Crystals that contain gallium compared by effective electron mass and Poisson's ratio

For 15 crystals that contain gallium, effective electron mass and Poisson's ratio were computed using PBEsol in the unnamed code, and the results are collected below.

```
crystal,structure,electron mass (mₑ),Poisson's ratio
ScGaCu2S4,I-42m,0.840,0.410
YGaN2,R-3m,0.403,0.385
GaIn2Cu3O6,C2/m,0.480,0.360
Lu2GaInO6,P-6m2,0.323,0.328
AlGa2Cu3O6,C2/m,0.533,0.324
ScGaIn2O6,R3,0.285,0.316
LuGa2InO6,P-3m1,0.263,0.316
AlGa3In2N6,P3m1,0.097,0.292
AlGa2AsN2,C222_1,0.111,0.273
AlGa2In2P5,R3m,0.101,0.273
AlGaCdSe4,I-4,0.153,0.267
Al2Ga3In2BP8,Pm,0.339,0.265
Al2Ga2GeSb2Te,C2,0.147,0.263
Ga2AsP,Pmn2_1,0.067,0.245
Y2Sc4AlGaN8,Cmmm,0.260,0.229
```

- The effective electron mass mostly follows the Poisson's ratio: the higher the one, the larger the other, with some exceptions.
- AlGa3In2N6 and Y2Sc4AlGaN8 go against this: AlGa3In2N6 has the higher Poisson's ratio (0.292 against 0.229), yet its effective electron mass is smaller, 0.097 mₑ against 0.260 mₑ.
- Mean Poisson's ratio: 0.365 for the 3 crystals that contain copper, 0.288 for all others.